## Point defects in crystals that contain magnesium: change in volume per atom and distance to the site's neighbours

SevenNet 0.13.0 calculations at the SevenNet-l3i5+D3(BJ) level gave the change in volume per atom and distance to the site's neighbours of the 10 point defects in crystals that contain magnesium listed here.

| crystal | crystal structure | defect | change in volume (%) | mean distance to neighbours (Å) |
|---|---|---|---|---|
| BaMg2Bi2 | P-3m1 | Ge-doped, cell of 30 atoms | -1.31 | 2.7254 |
| Mg3Nb6O11 | P-3m1 | Ta-doped, cell of 40 atoms | -0.04 | 2.1127 |
| MgZnGe2O6 | R3 | F-doped, cell of 40 atoms | 1.57 | 2.1199 |
| Mg3Se2S | I-4m2 | 10% Sb | 1.73 | 2.6808 |
| KMgAs | Pmmn | Bi-doped, −3% biaxial strain in the (100) plane, cell of 24 atoms | 1.85 | 2.9150 |
| MgVO3 | Cmcm | S-doped, cell of 40 atoms | 1.92 | 2.0346 |
| Mg2ZnCdO4 | P4mm | Au-doped, cell of 32 atoms | 2.90 | 2.3291 |
| MgTe | zinc blende | 12.5% Sb | 3.01 | 3.0397 |
| MgGeO3 | C2/m | 16.7% In | 3.30 | 2.0472 |
| BaLi2MgAsPO8 | P3 | 16.7% Hg | 4.26 | 2.3954 |

Distance to the site's neighbours and change in volume per atom show no clear relation in this table. BaLi2MgAsPO8 with 16.7% Hg has the largest change in volume per atom in the table (4.26 %), and Ge-doped BaMg2Bi2 has the smallest (-1.31 %).